**Band gaps of crystals of space group C222**

This table holds calculated values for 10 crystals of space group C222. It gives their band gaps. HSE03 in VASP was used. The crystal structures were relaxed beforehand with a different method, PBEsol. The calculations do not give the mean atomic mass. The formula does.

| crystal | mean atomic mass (u) | band gap (eV) |
|---|---|---|
| ZnCd3P8 | 54 | 1.37 |
| ZrSi2O6 | 27 | 6.45 |
| Si2GeO6 | 25 | 6.26 |
| Zn3CdP8 | 46 | 1.47 |
| ZrGe2O6 | 37 | 5.64 |
| ZrHfTi2O8 | 41 | 3.45 |
| Cr2WSi6 | 51 | 0.99 |
| Si2SnO6 | 30 | 4.83 |
| ZrHfGe2O8 | 45 | 4.52 |
| HfTi3O8 | 38 | 3.54 |

The band gap ranges from 0.99 eV for Cr2WSi6 to 6.45 eV for ZrSi2O6. The band gap and the mean atomic mass tend to move in opposite directions. A larger band gap mostly goes with a lower mean atomic mass. One exception is ZnCd3P8. It has a larger band gap than Cr2WSi6 (1.37 eV against 0.99 eV), but a higher mean atomic mass (54 u against 51 u). Mean band gap of the 7 crystals that contain oxygen: 4.96 eV. Mean band gap of the others: 1.28 eV.